## Density of states near the Fermi level and work function in films with (111) faces

Here are 9 films with (111) faces, each with its density of states near the Fermi level and work function. None of these numbers is measured. They come from r2SCAN calculations that I ran in GPAW 26.7.0. I used crystal structures that had already been relaxed with PBE.

```
crystal         crystal structure                     film  DOS within 0.2 eV of the Fermi level (states/eV per atom)  work function (eV)
Au(111)                       fcc                   12.0 Å                                                       0.29                5.22
Pd(111)                       fcc                    4.6 Å                                                       2.19                5.22
Nb2Zn3Ir3(111)                  –   9 Å, Ir at the surface                                                       0.65                5.09
NiSi2(111)               fluorite                   15.7 Å                                                       0.31                4.71
HfRh3(111)             Cu3Au type                    4.5 Å                                                       1.08                4.52
NbZn3(111)             Cu3Au type                    9.1 Å                                                       0.62                4.26
AlAg(111)                       –  10 Å, Al at the surface                                                       0.36                4.26
Mo(111)                       bcc                    7.3 Å                                                       0.92                4.08
TiH2(111)                fluorite                   23.0 Å                                                       0.60                4.07
```

The work function tells me little about the density of states near the Fermi level here. The two do not seem to be related in any clear way.